# Poisson's ratio, effective hole mass and elastic constant C11 in crystals that contain tellurium

Below you find the Poisson's ratio, effective hole mass and elastic constant C11 of 6 crystals that contain tellurium. None of these values were measured. They were calculated with PBE+D3(BJ) in GPAW 26.7.0.

```
crystal          Poisson's ratio  hole mass (mₑ)  C11 (GPa)
CdTe (wurtzite)           0.3594            0.18       57.8
LaAlTe3 (P3m1)            0.2946            0.52       52.7
BiSbTeSe2 (R3m)           0.2434            0.12       84.0
Sb2TeSeS (R3m)            0.2382            0.19       95.3
MoTeSe (P6_3mc)           0.1901            1.08      159.4
MoTeSe (P-6m2)            0.1891            0.79      161.0
```

Which crystal has the largest effective hole mass? The answer is MoTeSe (P6_3mc), with 1.08 mₑ. The smallest effective hole mass is found for BiSbTeSe2, with 0.12 mₑ. Now compare the Poisson's ratio with the effective hole mass. Crystals with a higher Poisson's ratio mostly have a smaller effective hole mass. This is a tendency, not a strict rule. The trend has exceptions, and CdTe and BiSbTeSe2 are one example. CdTe has a higher Poisson's ratio than BiSbTeSe2 (0.3594 versus 0.2434). Still, the effective hole mass of CdTe is larger (0.18 mₑ versus 0.12 mₑ).